# Data brief: change in volume per atom, distance to the site's neighbours and density of states near the Fermi level of point defects in crystals that contain magnesium

This brief covers 8 point defects in crystals that contain magnesium. For each, it gives change in volume per atom, distance to the site's neighbours and density of states near the Fermi level. The values come from PBEsol calculations run in the unnamed code.

| crystal | crystal structure | defect | change in volume (%) | mean distance to neighbours (Å) | DOS within 0.4 eV of the Fermi level (states/eV per atom) |
|---|---|---|---|---|---|
| CaMgSi2Ge2 | R3m | Bi-doped, cell of 24 atoms | 3.570 | 2.73 | 0.304 |
| BaMg2Ge2 | I4/mmm | Li-doped, cell of 25 atoms | −0.769 | 2.76 | 0.323 |
| La2MgZn3Al4 | P-4m2 | Ga-doped, cell of 30 atoms | −0.104 | 2.57 | 0.339 |
| Ba2MgInGe2 | Pmm2 | Cd-doped, cell of 24 atoms | −0.193 | 2.64 | 0.475 |
| MgW | Cmmm | Cd-doped, −1% biaxial strain in the (010) plane, cell of 36 atoms | 0.077 | 2.97 | 0.571 |
| YMgAg | P-62m | Cu-doped, cell of 27 atoms | −0.947 | 2.96 | 0.851 |
| CaYMg4 | F-43m | Mn-doped, cell of 24 atoms | −1.824 | 2.93 | 0.857 |
| CeMgPd | P-62m | 11.1% Sr | 1.166 | 3.28 | 2.782 |

No crystal here exceeds CeMgPd with 11.1% Sr in density of states near the Fermi level, at 2.782 states/eV per atom. None falls below Bi-doped CaMgSi2Ge2, at 0.304 states/eV per atom. Sorting by density of states near the Fermi level roughly sorts by distance to the site's neighbours too. The crystals with a higher density of states near the Fermi level mostly show a larger distance to the site's neighbours. Compare Ga-doped La2MgZn3Al4 with Bi-doped CaMgSi2Ge2. The density of states near the Fermi level of Ga-doped La2MgZn3Al4 is higher, at 0.339 states/eV per atom against 0.304 states/eV per atom. The distance to the site's neighbours of Ga-doped La2MgZn3Al4 is smaller, at 2.57 Å against 2.73 Å. This breaks the trend.